Table of density, volume per atom and lattice parameter c for crystals of space group R-3c that contain oxygen

I calculated the density, volume per atom and lattice parameter c for 10 crystals of space group R-3c that contain oxygen with rigid-ion Morse, using LAMMPS 22 Jul 2025, and list the results below. I did not calculate the mean atomic mass. It follows from the chemical formula.

```
crystal    density (g/cm³)  volume per atom (Å³)  c (Å)  mean atomic mass (u)
Ba4ZrO6               5.95                18.687  13.08                 66.96
Sr4ZrO6               4.99                16.260  12.30                 48.88
SrSnO3                6.31                13.386  14.05                 50.87
Ca3TiNiO6             4.02                12.109  10.62                 29.34
Sc2O3                 3.90                11.744  14.44                 27.58
GdAlO3                7.18                10.739  13.07                 46.45
ScAlO3                4.05                 9.841  12.81                 23.99
Cr2O3                 5.14                 9.818  13.60                 30.40
Fe2O3                 5.58                 9.504  13.42                 31.94
Al2O3                 4.06                 8.337  13.01                 20.39
```

The lattice parameter c is largest for Sc2O3 and smallest for Ca3TiNiO6. For these crystals, density and lattice parameter c appear unrelated. Although the density of Ca3TiNiO6 (4.02 g/cm³) is close to that of ScAlO3 (4.05 g/cm³), their values of lattice parameter c, 10.62 Å and 12.81 Å, are well separated.